# Calculated density of states near the Fermi level and transverse speed of sound of crystals that contain sulfur

Calculations with PBEsol, carried out in GPAW, provide the density of states near the Fermi level and transverse speed of sound of the 10 crystals that contain sulfur listed below.

```
crystal,DOS within 0.2 eV of the Fermi level (states/eV per atom),transverse speed of sound (km/s)
CdPbS2 (P4/mmm),0.1,2.104
Al2CS (R3m),0.1,4.737
ZnSn3S4 (Pm-3m),0.2,2.332
ZnS (rock salt),0.2,3.168
Ir3Sn2S2 (R-3m),0.4,2.379
HgS (rock salt),0.4,1.513
ScS (rock salt),0.5,4.029
BeCuS2 (P-4m2),0.5,3.108
LaS (rock salt),0.5,2.738
MnS (rock salt),0.6,3.113
```

At 4.737 km/s, the transverse speed of sound of Al2CS is the highest in this set. That of HgS, at 1.513 km/s, is the lowest. The density of states near the Fermi level and the transverse speed of sound of these crystals do not appear to be related in any clear way.